### Calculated volume per atom and density of crystals that contain gold

For 8 crystals that contain gold we calculated the volume per atom and density with r2SCAN in the unnamed code, and the results are in the table below. The mean atomic mass is simply derived from the formula, so it does not depend on the calculations.

```
crystal,volume per atom (Å³),mean atomic mass (u),density (g/cm³)
AgAuRe2O8 (I-4),13.981,67.1,8.0
AuPd2 (CdI2 type),15.780,136.6,14.4
Zr2In3Au3 (P-4m2),20.070,139.7,11.6
ZrZn2AuPd4 (R-3m),15.771,105.6,11.1
InAu12Sb3 (Fmm2),19.215,177.7,15.4
MnAu2 (I4/mmm),16.740,149.6,14.8
InAuO2 (P6_3/mmc),14.749,85.9,9.7
Ag2Au (Cmcm),17.401,137.6,13.1
```

On the whole, the volume per atom and the mean atomic mass go up together: a larger volume per atom tends to come with a higher mean atomic mass. Zr2In3Au3 and InAu12Sb3 do not follow this. The volume per atom of Zr2In3Au3 is larger (20.070 Å³ versus 19.215 Å³), but its mean atomic mass of 139.7 u is lower than the 177.7 u of InAu12Sb3.